On the bulk modulus and longitudinal speed of sound of crystals of four elements

For 8 crystals of four elements I calculated the bulk modulus and longitudinal speed of sound with PBE+D3, using SIESTA 5.4.2, and the following table sets out the results.

```
crystal            bulk modulus (GPa)  longitudinal speed of sound (km/s)
K4ZnAsP (R3m)                    17.7                               3.548
Na2Ag2TeSe (P4mm)                38.3                               3.308
AlGa2InO6 (R3)                  188.5                               7.159
ZnCdSeS (P3m1)                   65.8                               4.235
MgZnAl4O8 (F-43m)               183.6                               8.799
Rb2CaMgF6 (Fm-3m)                56.3                               5.309
AlGaSbP (P3m1)                   62.8                               5.186
K2Ag2TeSe (P4mm)                 25.1                               2.846
```

On the whole, crystals with a higher longitudinal speed of sound also have a higher bulk modulus, though the rule is not strict. Compare Rb2CaMgF6 and ZnCdSeS. The longitudinal speed of sound is 5.309 km/s for Rb2CaMgF6 and 4.235 km/s for ZnCdSeS, the bulk modulus 56.3 GPa and 65.8 GPa. Here the crystal with the higher longitudinal speed of sound has the lower bulk modulus, contrary to the trend.

Keep in mind that some of these crystals exist only on paper, and calculations like these do not show which of them can be made.